Listed are 8 crystals that contain lead together with their band gaps. The values were calculated in FLEUR MaX-R8.1 with PBEsol. The column giving the mean atomic mass follows from the formula and therefore carries no computational uncertainty.

| crystal | structure | mean atomic mass (u) | band gap (eV) |
|---|---|---|---|
| Pb4Te3S | Pm-3m | 155.46 | 0.00 |
| PdPb2 | I4/mcm | 173.61 | 0.00 |
| CoPb3S4 | Cmmm | 101.10 | 0.00 |
| InPb | C2/m | 161.01 | 0.00 |
| ScNbPb2O6 | P4/mmm | 64.83 | 1.39 |
| TiSnPb2O6 | P4/mmm | 67.70 | 1.82 |
| CsPbF3 | R3c | 79.42 | 3.31 |
| BaHf2PbO6 | P4/mmm | 79.75 | 3.38 |

In general, a higher mean atomic mass goes together with a smaller band gap in this set, although the relation is not strict. One departure from this pattern concerns BaHf2PbO6 and ScNbPb2O6. The mean atomic mass of BaHf2PbO6 is higher (79.75 u against 64.83 u), while its band gap is larger (3.38 eV against 1.39 eV). Of the crystals listed, 3 contain oxygen. Their band gap averages 2.20 eV, while the remaining crystals average 0.66 eV.

It is generally the case that PBEsol gives band gaps smaller than those measured.